Below are calculated volume per atom and density for 11 crystals of space group R3m. The calculations used PET-MAD-S 1.6 and ran in UPET. The mean atomic mass is not a calculated result. It follows directly from each formula.

| crystal | mean atomic mass (u) | volume per atom (Å³) | density (g/cm³) |
|---|---|---|---|
| Cd2SnPb2Te5 | 140 | 31.658 | 7.322 |
| Y2ScGaN4 | 44 | 12.460 | 5.806 |
| CaMgPI | 56 | 26.922 | 3.427 |
| Ga3In2As5 | 81 | 25.085 | 5.385 |
| Ge9C | 67 | 20.657 | 5.351 |
| Sc2Hf3PC4 | 70 | 13.637 | 8.577 |
| GeSe | 76 | 23.569 | 5.340 |
| Ge5Sn3 | 90 | 27.640 | 5.402 |
| Ga5Sb3As2 | 86 | 26.453 | 5.422 |
| GeSn4C3 | 73 | 18.593 | 6.514 |
| Cu3SbSe4 | 79 | 22.603 | 5.770 |

Sort the crystals by mean atomic mass, and the volume per atom mostly climbs along with it. Cu3SbSe4 and CaMgPI go against the trend. The mean atomic mass is 79 u for Cu3SbSe4 and 56 u for CaMgPI. But the volume per atom is 22.603 Å³ for Cu3SbSe4 and 26.922 Å³ for CaMgPI, so it is smaller for Cu3SbSe4. Group the crystals by whether they contain carbon. The 3 that do have a mean volume per atom of 17.629 Å³. The others have 24.549 Å³.